### Calculated maximum gap near the Fermi level and defect formation energy for point defects in crystals that contain arsenic

Here we report the maximum gap near the Fermi level and defect formation energy for 14 point defects in crystals that contain arsenic, all calculated with r2SCAN using GPAW 26.7.0.

```
crystal      crystal structure                                             defect  max. gap near the Fermi level (eV)  defect formation energy (eV)
Ca3AsCl3                 Pm-3m                  Cl interstitial, cell of 29 atoms                                2.49                          -0.5
Sr3AsBr3                 Pm-3m                Br-on-As antisite, cell of 28 atoms                                2.15                           1.4
GaAlAs2                     Cm  Al-on-Ga antisite (site 1 of 2), cell of 32 atoms                                1.44                          -0.4
K4ZnAsP                    R3m                 P-on-As antisite, cell of 28 atoms                                1.23                           0.2
AlAs                  wurtzite                       As vacancy, cell of 35 atoms                                1.05                           4.5
Al7GaSb4As4                 Cm  As-on-Sb antisite (site 2 of 4), cell of 32 atoms                                0.99                          -0.7
B12AsP                     R3m          B vacancy (site 3 of 4), cell of 55 atoms                                0.74                           5.1
Zn3CdAs8                  C222  Cd-on-Zn antisite (site 2 of 2), cell of 24 atoms                                0.67                           0.1
AlGa4As5                    Cm         As vacancy (site 3 of 5), cell of 29 atoms                                0.64                           3.9
B2AsP                    P-4m2                   P interstitial, cell of 33 atoms                                0.52                           6.7
Al5AsP4                    I-4                Al-on-As antisite, cell of 40 atoms                                0.51                           4.4
Al3GaSbAs3                 R3m                As-on-Al antisite, cell of 32 atoms                                0.37                           2.3
RbZn4As3                P4/mmm                   F interstitial, cell of 33 atoms                                0.29                          -2.6
Al4SbAsP2                  R3m  As-on-Al antisite (next to 4 P), cell of 32 atoms                                0.21                           2.8
```

At 2.49 eV, the maximum gap near the Fermi level of the Cl interstitial in Ca3AsCl3 is the largest in the table. The As-on-Al antisite in Al4SbAsP2 sits at the other end with 0.21 eV. Across these crystals, the defect formation energy and the maximum gap near the Fermi level do not relate in any obvious pattern.

The defects are neutral, and their energies refer to atoms exchanged with the pure elements.